For 14 crystals that contain arsenic, we calculated the transverse speed of sound, Poisson's ratio and Young's modulus with GFN1-xTB, using tblite. The results are given below.

\begin{tabular}{lrrrr}
\hline
crystal & structure & transverse speed of sound (km/s) & Poisson's ratio & Young's modulus (GPa) \\
\hline
Al4AsP3 & Pmm2 & 3.666 & 0.2803 & 91.88 \\
Al3AsP2 & P-4m2 & 3.520 & 0.2853 & 89.50 \\
Al2Ga2AsP3 & Fmm2 & 3.207 & 0.2611 & 88.33 \\
Ga4InAs2P3 & Cm & 2.751 & 0.2806 & 87.74 \\
AlGa2AsP2 & C222\_1 & 3.026 & 0.2649 & 87.06 \\
Al3Ga2As3P2 & R3m & 2.926 & 0.2861 & 83.77 \\
Al7As5P2 & R3m & 2.982 & 0.3040 & 79.87 \\
AlGa5As5P & Pm & 2.500 & 0.2831 & 74.08 \\
Al2In3AsP4 & Cm & 2.584 & 0.3159 & 72.55 \\
Al4GaIn3As2P6 & Cm & 2.670 & 0.3233 & 72.48 \\
Al4Ga2SbAs4P & C222 & 2.546 & 0.3152 & 72.29 \\
AlGa3SbAs3 & Amm2 & 2.280 & 0.3077 & 66.75 \\
Al2Ga5SbAs6 & R3m & 2.077 & 0.3427 & 55.71 \\
In3As2P & Pmm2 & 1.762 & 0.3699 & 44.96 \\
\hline
\end{tabular}

Of the crystals in the table, Al4AsP3 has the highest Young's modulus (91.88 GPa) and In3As2P the lowest Young's modulus (44.96 GPa). A higher Young's modulus is, in most cases, accompanied by a higher transverse speed of sound. Ga4InAs2P3 departs from this trend. Its Young's modulus is higher than that of Al7As5P2 (87.74 GPa against 79.87 GPa), yet its transverse speed of sound is lower (2.751 km/s against 2.982 km/s). Averaged over the 3 crystals that contain antimony, the Young's modulus is 64.92 GPa, against 79.29 GPa for the other crystals.

Whether each of these crystals can be synthesised is not established by such calculations. Some of them exist only on paper.